Calculations with GFN1-xTB in tblite 0.8.0 supplied the change in volume per atom and distance to the site's neighbours of the 11 point defects in crystals that contain tin shown in the table.

| crystal | crystal structure | defect | change in volume (%) | mean distance to neighbours (Å) |
|---|---|---|---|---|
| SiSn | R3m | 20% Ga | 1.0 | 2.62 |
| SiGe6Sn5 | P3m1 | 20% Sb | 0.9 | 2.65 |
| SiGe5Sn2 | P3m1 | 12.5% Sb | 0.2 | 2.65 |
| Ge3Sn | R3m | As-doped, cell of 28 atoms | 0.0 | 2.61 |
| SiGe2Sn | Pm | 8.33% As | -0.4 | 2.55 |
| Si2Sn | F222 | P-doped, +1.6% biaxial strain in the (110) plane, cell of 30 atoms | -0.5 | 2.39 |
| Ge7Sn | P3m1 | 3.57% In | -1.0 | 2.73 |
| Si3Ge4Sn | Pmm2 | B-doped, cell of 32 atoms | -2.7 | 2.21 |
| Si5Ge7Sn2 | Imm2 | B-doped, cell of 28 atoms | -2.9 | 2.24 |
| Si2GeSn | P3m1 | C-doped, cell of 32 atoms | -4.5 | 2.15 |
| Ge5Sn3 | P-43m | 8.33% C | -4.9 | 2.10 |

Of all entries, the largest distance to the site's neighbours belongs to Ge7Sn with 3.57% In (2.73 Å) and the smallest distance to the site's neighbours to Ge5Sn3 with 8.33% C (2.10 Å). The distance to the site's neighbours and the change in volume per atom tend to rise together in this table. Take Ge7Sn with 3.57% In and SiSn with 20% Ga. The distance to the site's neighbours of Ge7Sn with 3.57% In is larger, 2.73 Å against 2.62 Å, but its change in volume per atom, -1.0 %, is smaller than that of SiSn with 20% Ga, 1.0 %.